## On the formation energy, elastic constant C33 and elastic constant C44 of crystals of space group P-62m that contain germanium

Here we turn to 8 crystals of space group P-62m that contain germanium. Their formation energy, elastic constant C33 and elastic constant C44, as listed in the table, come from calculations with SevenNet-l3i5 performed in SevenNet.

\begin{tabular}{lrrr}
\hline
crystal & formation energy (eV/atom) & C33 (GPa) & C44 (GPa) \\
\hline
Ti3Co3Si2Ge & -0.752 & 247.73 & 82.7 \\
Zr6NiGe2 & -0.614 & 138.63 & 45.8 \\
PdPtGe & -0.497 & 165.10 & 21.4 \\
Ta3Co3SiGe2 & -0.460 & 297.47 & 92.1 \\
NiPdGe & -0.428 & 185.21 & 47.8 \\
CoPdGe & -0.325 & 197.64 & 51.8 \\
PdIrGe & -0.319 & 197.52 & 36.4 \\
FeRhGe & -0.301 & 178.46 & 58.5 \\
\hline
\end{tabular}

Ordering the crystals by formation energy does not bring any clear order into their values of elastic constant C44. Within this set, FeRhGe shows the highest formation energy and Ti3Co3Si2Ge the lowest. Of the crystals listed, 4 contain palladium. Their mean formation energy is −0.392 eV/atom, against −0.532 eV/atom for the remainder.